Let's look at 8 crystals that contain silicon. We use UPET with PET-OMat-S to calculate their density and volume per atom, and the table sums them up. We work out the mean atomic mass from the formula, so it isn't a result of the calculations.

| crystal | structure | mean atomic mass (u) | density (g/cm³) | volume per atom (Å³) |
|---|---|---|---|---|
| PdPtSi2 | Pm | 89.4 | 9.76 | 15.21 |
| CoNi2PtSi8 | P4mm | 49.7 | 5.95 | 13.87 |
| Ti2SiGe | P2_1/m | 49.1 | 5.24 | 15.57 |
| TiCoSi | Pnma | 45.0 | 5.72 | 13.04 |
| Mn3FeSi4 | R3 | 41.6 | 6.09 | 11.36 |
| GeSiC2 | P-4m2 | 31.2 | 4.58 | 11.30 |
| NbSi3C4 | Cmmm | 28.2 | 4.99 | 9.36 |
| Si2GeN4 | P2_1/m | 26.4 | 3.89 | 11.28 |

- The table shows a clear tendency. Crystals whose volume per atom is larger mostly have a mean atomic mass that is higher too.
- Compare Ti2SiGe with PdPtSi2. With 15.57 Å³ against 15.21 Å³, Ti2SiGe has the larger volume per atom, yet its mean atomic mass of 49.1 u comes out lower than the 89.4 u we find for PdPtSi2.
- The volume per atom runs from 9.36 Å³ for NbSi3C4 up to 15.57 Å³ for Ti2SiGe.